### Crystals of space group R-3 compared by densities of states near the Fermi level

We calculate the densities of states near the Fermi level of 9 crystals of space group R-3 with r2SCAN in VASP and collect the values in the table below. All structures were relaxed with PBEsol before these calculations. Unlike the other columns, the mean atomic mass follows directly from the formula.

| crystal | DOS within 0.2 eV of the Fermi level (states/eV per atom) | mean atomic mass (u) |
|---|---|---|
| WMo6 | 0.5 | 109 |
| SbTe3H | 0.5 | 101 |
| AsTe3H | 0.4 | 92 |
| Li2TaNbSe6 | 0.1 | 76 |
| Ge | 0.1 | 73 |
| Zr3CN | 0.7 | 60 |
| CuSnO3 | 0.6 | 46 |
| CuSnF6 | 0.5 | 37 |
| VAlO3 | 0.2 | 25 |

Sorting by the density of states near the Fermi level leaves the mean atomic mass without any clear pattern.